# Calculated density, lattice parameter a and lattice parameter b of crystals of space group Aem2 that contain arsenic

The table below lists the density, lattice parameter a and lattice parameter b of 10 crystals of space group Aem2 that contain arsenic, as calculated with PBEsol in VASP 6.6.1. The mean atomic mass given in the table is not a result of the calculations but follows directly from the formula.

<table>
<tr><th>crystal</th><th>density (g/cm³)</th><th>a (Å)</th><th>mean atomic mass (u)</th><th>b (Å)</th></tr>
<tr><td>Al2Ga2SbAs2P</td><td>4.37</td><td>8.115</td><td>62.00</td><td>8.110</td></tr>
<tr><td>Al4SbAs2P</td><td>3.59</td><td>8.138</td><td>51.31</td><td>8.131</td></tr>
<tr><td>CdSiAs2</td><td>5.02</td><td>8.284</td><td>72.58</td><td>8.201</td></tr>
<tr><td>GaInAs2</td><td>5.48</td><td>8.337</td><td>83.60</td><td>8.305</td></tr>
<tr><td>CdGeAs2</td><td>5.51</td><td>8.371</td><td>83.72</td><td>8.352</td></tr>
<tr><td>MgZnSn2As4</td><td>4.93</td><td>8.412</td><td>78.35</td><td>8.407</td></tr>
<tr><td>Cd2SiSnAs4</td><td>5.37</td><td>8.468</td><td>83.91</td><td>8.455</td></tr>
<tr><td>CdSnAs2</td><td>5.62</td><td>8.624</td><td>95.24</td><td>8.641</td></tr>
<tr><td>CdPbAs2</td><td>6.58</td><td>8.748</td><td>117.36</td><td>8.766</td></tr>
<tr><td>GaIn3Sb3As</td><td>5.65</td><td>8.924</td><td>106.80</td><td>8.929</td></tr>
</table>

Within this set, the largest lattice parameter a belongs to GaIn3Sb3As (8.924 Å), while the smallest lattice parameter a is found for Al2Ga2SbAs2P (8.115 Å). Without exception, the order of the crystals by lattice parameter b is identical to their order by lattice parameter a.